Crystals of space group I-4 that contain selenium: elastic constant C11, formation energy and electronic permittivity

For 8 crystals of space group I-4 that contain selenium we have calculated the elastic constant C11, formation energy and electronic permittivity with PBEsol, using the unnamed code, and the results are collected in the following table. Calculations of this kind do not tell us whether all of these crystals can actually be made, and some of them exist only on paper.

\begin{tabular}{lrrr}
\hline
crystal & C11 (GPa) & formation energy (eV/atom) & electronic relative permittivity \\
\hline
Ga2CdSe4 & 53.18 & -0.59 & 7.8 \\
AlAgSiSe4 & 55.83 & -0.51 & 7.6 \\
ZnAlGaSe4 & 61.68 & -0.71 & 7.2 \\
LiAl2AgSe4 & 65.73 & -0.82 & 6.1 \\
BeSeO4 & 69.76 & -1.37 & 2.8 \\
Mg4BeSe5 & 73.35 & -1.11 & 5.1 \\
AlCu2BSe4 & 117.93 & -0.35 & 9.1 \\
Al4SeC2S & 169.26 & -0.49 & 7.1 \\
\hline
\end{tabular}

In most cases, a crystal with a higher electronic permittivity also has a higher formation energy, though this should be read as a tendency rather than a strict rule. Ga2CdSe4 is one case that doesn't fit. Its electronic permittivity of 7.8 is higher than the 7.1 of Al4SeC2S. Its formation energy of -0.59 eV/atom is lower than the -0.49 eV/atom of Al4SeC2S. Splitting the table into the 5 crystals that contain aluminium and those that do not, we find mean values of the electronic permittivity of 7.4 and 5.2 respectively. In the table, AlCu2BSe4 has the highest electronic permittivity and BeSeO4 the lowest, with values of 9.1 and 2.8 respectively.